### Computed volume per atom and lattice parameter c of some crystals of space group I-42d that contain selenium

Using the unnamed code, the volume per atom and lattice parameter c of 7 crystals of space group I-42d that contain selenium were calculated with r2SCAN+SOC. The results are set out in the table below.

| crystal | volume per atom (Å³) | c (Å) |
|---|---|---|
| TlCuSe2 | 25.5 | 11.820 |
| AgBSe2 | 19.1 | 9.136 |
| TlAgSe2 | 29.1 | 12.228 |
| ScCuSe2 | 24.2 | 11.809 |
| InCuSe2 | 24.6 | 11.670 |
| InAgSe2 | 28.1 | 11.874 |
| ScAgSe2 | 27.6 | 12.099 |

Looking down the column for lattice parameter c, we find the largest value for TlAgSe2 (12.228 Å) and the smallest for AgBSe2 (9.136 Å). On the whole, the lattice parameter c is larger where the volume per atom is larger, though the tendency is not without exceptions. An exception is InCuSe2: its volume per atom is larger than that of ScCuSe2 (24.6 Å³ against 24.2 Å³), yet its lattice parameter c is smaller (11.670 Å against 11.809 Å).